We calculated the density and volume per atom of 12 crystals of three elements with LDA, using CP2K. The results are summarized in the table.

\begin{tabular}{lrr}
\hline
crystal & density (g/cm³) & volume per atom (Å³) \\
\hline
AlNO4 (I-4) & 2.8 & 10.359 \\
Zn3Sn5O8 (P4mm) & 5.9 & 16.094 \\
Mg4Te3Se (P-4m2) & 3.7 & 31.142 \\
Mn5FeGe2 (Amm2) & 8.9 & 11.106 \\
BiVO4 (Cmmm) & 7.2 & 12.467 \\
Sc3SnB (Pm-3m) & 4.7 & 18.844 \\
YNiSb (half-Heusler) & 7.5 & 19.927 \\
Sc2BiSb (P4/mmm) & 7.1 & 24.532 \\
B2SbP3 (Cmcm) & 3.5 & 18.514 \\
BiSbTe3 (P2\_1/m) & 7.3 & 32.368 \\
AlBiO3 (R3c) & 8.7 & 10.816 \\
Ti3CN2 (P2\_1/m) & 5.5 & 9.261 \\
\hline
\end{tabular}

The volume per atom ranges from 9.261 Å³ for Ti3CN2 to 32.368 Å³ for BiSbTe3. In this table, the volume per atom and the density show no clear relation to each other. Density is the mean atomic mass divided by the volume per atom. With mass in u and volume in Å³, multiplying by 1.6605 gives the density in g/cm³.